We report the volume per atom and minimum optical phonon frequency of 14 crystals that contain hafnium, calculated at the PET-MAD-S 1.6 level with UPET.

```
crystal,volume per atom (Å³),min. optical phonon at Γ (cm⁻¹)
Hf2Pd (antifluorite),21.836,149.9
HfSi4GeN8 (R3m),9.391,128.4
Hf2TaC3 (Immm),11.949,110.2
HfCuN2 (P3m1),11.515,103.7
Hf2VCN2 (P3m1),10.925,97.7
Hf2WCN2 (P3m1),11.394,95.2
HfTiW2O8 (Cmmm),11.331,91.7
Zr4Hf4C3N5 (Cm),12.244,91.7
HfSi3Ge2C2 (Cm),14.785,81.6
HfSi4C5 (P3m1),11.428,56.1
HfSi3Ge2C2 (Pmm2),16.003,52.2
HfTi2TaN4 (I-4m2),10.354,-67.6
HfMoPbO6 (F-43m),13.990,-90.7
HfMo4CN4 (Imm2),10.750,-99.3
```

Volumes per atom range from 9.391 Å³ for HfSi4GeN8 to 21.836 Å³ for Hf2Pd. Across these crystals, volume per atom does not follow minimum optical phonon frequency in any evident way. A mean volume per atom of 10.939 Å³ is found for the 7 crystals that contain nitrogen. The remaining crystals average 14.475 Å³. Negative entries in the phonon frequency table denote imaginary frequencies, indicating that the structure is not stable in this form.